Maximum shift of a host atom and defect formation energy for a set of silicon vacancies

For 8 silicon vacancies, the maximum shift of a host atom and defect formation energy were calculated with PET-OMat-S using UPET 0.3.1. The results are given below.

| crystal | crystal structure | defect | max. shift of a host atom (Å) | defect formation energy (eV) |
|---|---|---|---|---|
| PdPtSi2 | Pmn2_1 | Si vacancy (site 2 of 2), cell of 31 atoms | 0.12 | 0.997 |
| Si3Ge3N8 | Pm | Si vacancy (site 3 of 3), cell of 27 atoms | 0.26 | 11.140 |
| Ti3NbSi4 | Pmmm | Si vacancy (site 2 of 2), −1.2% biaxial strain in the (001) plane, cell of 31 atoms | 0.06 | 1.802 |
| TiSi | Cmmm | Si vacancy, +0.8% biaxial strain in the (010) plane, cell of 31 atoms | 0.05 | 1.820 |
| Hf2Si2PI | P4mm | Si vacancy, cell of 23 atoms | 0.12 | 2.055 |
| Si11Ge | Pmm2 | Si vacancy (site 6 of 7), cell of 23 atoms | 0.36 | 3.573 |
| Si4GeC3 | P-4m2 | Si vacancy (next to 4 C), cell of 31 atoms | 0.18 | 3.672 |
| SiGe | I-4m2 | Si vacancy (next to 4 Si), −0.8% biaxial strain in the (001) plane, cell of 29 atoms | 0.40 | 3.299 |

At 11.140 eV, the defect formation energy of the Si vacancy in Si3Ge3N8 is the highest in the set. That of the Si vacancy in PdPtSi2, 0.997 eV, is the lowest. The maximum shift of a host atom is mostly larger where the defect formation energy is higher, though not in every case. The tendency does not hold for the Si vacancy in Si3Ge3N8 and the Si vacancy in SiGe. The defect formation energy of the Si vacancy in Si3Ge3N8 is higher, 11.140 eV against 3.299 eV, but its maximum shift of a host atom, 0.26 Å, is smaller than that of the Si vacancy in SiGe, 0.40 Å. The defect energies refer to neutral defects and to exchange of atoms with the pure elements.